Tantalum-doped crystals: calculated substitution energy and change in volume per atom

The table below lists the substitution energy and change in volume per atom of 16 tantalum-doped crystals, which I calculated with PET-OMAD-S in UPET 0.3.1.

| crystal | crystal structure | defect | substitution energy (eV) | change in volume (%) |
|---|---|---|---|---|
| IrO2 | P4_2/mnm | Ta-doped, cell of 24 atoms | -5.9 | 1.768 |
| WMoO6 | P4/nmm | Ta-doped, cell of 32 atoms | -1.8 | 0.754 |
| Ba2MgWO6 | Fm-3m | Ta-doped, cell of 40 atoms | -1.3 | 0.538 |
| TiNbCN | P4/mmm | Ta-doped, cell of 32 atoms | -0.2 | -0.055 |
| Ba2Nb5O9 | P4/mmm | Ta-doped, cell of 32 atoms | -0.1 | -0.111 |
| Nb3B2 | P4/mbm | Ta-doped, cell of 30 atoms | -0.1 | -0.052 |
| VCoSi | I-4m2 | Ta-doped, −1% biaxial strain in the (001) plane, cell of 24 atoms | 0.0 | 0.964 |
| NbB2 | P6/mmm | Ta-doped, +1.2% biaxial strain in the (0001) plane, cell of 24 atoms | 0.1 | -0.043 |
| TiNb3Mo2C3 | P3m1 | Ta-doped, cell of 36 atoms | 0.1 | 0.284 |
| NbSi2 | P6_422 | Ta-doped, cell of 27 atoms | 0.2 | -0.083 |
| TiNbSi2 | Immm | Ta-doped, cell of 32 atoms | 0.2 | -0.013 |
| Zr6In2Co | P-62m | Ta-doped, cell of 27 atoms | 0.8 | -1.070 |
| Sc6InCd | P-6m2 | Ta-doped, cell of 24 atoms | 0.9 | -1.539 |
| LuH2 | fluorite | Ta-doped, cell of 24 atoms | 1.4 | -6.433 |
| ZrCu4Ag | F-43m | Ta-doped, cell of 24 atoms | 1.4 | -1.204 |
| ZrNi2Si2 | I4/mmm | Ta-doped, cell of 25 atoms | 1.6 | -1.380 |

No crystal in the table exceeds Ta-doped IrO2 in change in volume per atom (1.768 %), and none falls below Ta-doped LuH2 (-6.433 %). I see a tendency for the change in volume per atom to run against the substitution energy: where the substitution energy is higher, the change in volume per atom is mostly smaller.

An example against the trend: Ta-doped TiNbSi2 has a higher substitution energy than Ta-doped Ba2Nb5O9, 0.2 eV compared with -0.1 eV, and still a larger change in volume per atom, -0.013 % compared with -0.111 %. Taking only the 4 crystals that contain oxygen, I get a mean change in volume per atom of 0.737 %, compared with -0.885 % for all other entries. I treat the defects as neutral, with energies for exchanging atoms with the pure elements.